Here we look at 9 tantalum vacancies. For each one, the table gives the defect formation energy and outward shift of the neighbours as calculated with PBEsol using the unnamed plane-wave code.

```
crystal,crystal structure,defect,defect formation energy (eV),mean outward shift of neighbours (Å)
BaTa3O6,R3m,"Ta vacancy, cell of 29 atoms",0.1,0.30
Ba2NaTa3O9,P-3m1,"Ta vacancy (site 1 of 2), cell of 29 atoms",5.7,0.15
Ta5NbN6,Cm,"Ta vacancy (site 4 of 4), cell of 23 atoms",4.6,0.11
Ta2V3Mn,R-3m,"Ta vacancy, cell of 23 atoms",6.0,-0.01
Zr2TaGe2,P4/mbm,"Ta vacancy, cell of 39 atoms",2.5,-0.01
Ta8W,I4/mmm,"Ta vacancy (14-fold site), cell of 26 atoms",3.9,-0.03
Ta8Pt,I4/mmm,"Ta vacancy (14-fold site), cell of 26 atoms",3.3,-0.03
Ta4WMo5,P4/mmm,"Ta vacancy (site 2 of 2), cell of 39 atoms",5.0,-0.03
TaNbW2,P2/m,"Ta vacancy, cell of 31 atoms",3.9,-0.08
```

In this set of crystals, the defect formation energy does not tell us much about the outward shift of the neighbours. The two show no clear connection. The highest defect formation energy belongs to the Ta vacancy in Ta2V3Mn, at 6.0 eV. At the other end sits the Ta vacancy in BaTa3O6, whose defect formation energy of 0.1 eV is the lowest in the table. All defects here are neutral. Their energies refer to atoms exchanged with the pure elements.